This table contains calculated values of the net spin moment per atom and band gap on the k-point mesh for 11 crystals that contain manganese. The calculations were made with r2SCAN in VASP. Relaxation of the crystal structures had been carried out with PBE+U in advance. Zero stands for any gap under 0.1 eV.

```
crystal             net moment per atom (μB)  gap on the k-point mesh (eV)
Mn6BiO8 (Fm-3m)                        1.800                          0.00
Ba2YMn3O8 (P4/mmm)                     0.857                          0.00
TiMn3B2O8 (Pmc2_1)                     0.357                          0.87
Li4Mn3GaO8 (C2)                        0.250                          0.00
Mn4PtO5 (P2/m)                         0.021                          0.00
Na3MnAgO3 (Cc)                         0.000                          0.37
MnCuOF3 (P2_1)                         0.000                          0.90
Mn2SO4 (Pnma)                          0.000                          1.82
Mn2FeP2O8 (P2_1/c)                     0.000                          1.23
K2Na2Mn3O6 (P-1)                       0.000                          0.30
KMn2F7 (Cmmm)                          0.000                          0.72
```

The net spin moment per atom mostly decreases as the band gap on the k-point mesh increases. An exception is TiMn3B2O8: its band gap on the k-point mesh is larger than that of K2Na2Mn3O6 (0.87 eV against 0.30 eV), yet its net spin moment per atom is larger (0.357 μB against 0.000 μB).